Calculated volume per atom, band gap and density of crystals of two elements

For 12 crystals of two elements, the volume per atom, band gap and density have been calculated with rVV10, using the unnamed code. The results are collected in the table below. The mean atomic mass listed in the table is not a result of the calculations but follows directly from the chemical formula.

```
crystal	volume per atom (Å³)	band gap (eV)	mean atomic mass (u)	density (g/cm³)
TiS2 (Cm)	19.60	0.00	37.3	3.16
H21C20 (P-1)	8.83	1.49	6.4	1.20
AlN (wurtzite)	10.70	4.07	20.5	3.18
PdSe2 (Fd-3m)	23.89	0.00	88.1	6.13
GeO2 (CdI2 type)	11.30	2.40	34.9	5.13
ZrS2 (CdI2 type)	23.07	0.81	51.8	3.73
MgAu (CsCl type)	18.31	0.00	110.6	10.03
V2O5 (P2_1/m)	11.65	1.45	26.0	3.70
BP (R3m)	16.70	0.84	20.9	2.08
NiO2 (CdI2 type)	9.99	0.71	30.2	5.03
H3C5 (P2_1/c)	9.14	2.36	7.9	1.43
FeCl2 (CdI2 type)	20.99	0.00	42.2	3.34
```

The values of volume per atom are bounded by those of PdSe2 and H21C20, at 23.89 Å³ and 8.83 Å³ respectively. On the whole, mean atomic mass and volume per atom move in the same direction across the table, although individual crystals depart from this. One departure from the trend concerns GeO2 and BP. With a mean atomic mass of 34.9 u, GeO2 lies above BP at 20.9 u, but its volume per atom, 11.30 Å³, is smaller than that of BP, 16.70 Å³. Likewise, MgAu has a higher mean atomic mass than ZrS2 (110.6 u and 51.8 u, respectively), while the volume per atom of MgAu, 18.31 Å³, is smaller than the value of 23.07 Å³ found for ZrS2. A distinction can be drawn between the 3 crystals that contain oxygen, with a mean volume per atom of 10.98 Å³, and the rest, with 16.80 Å³.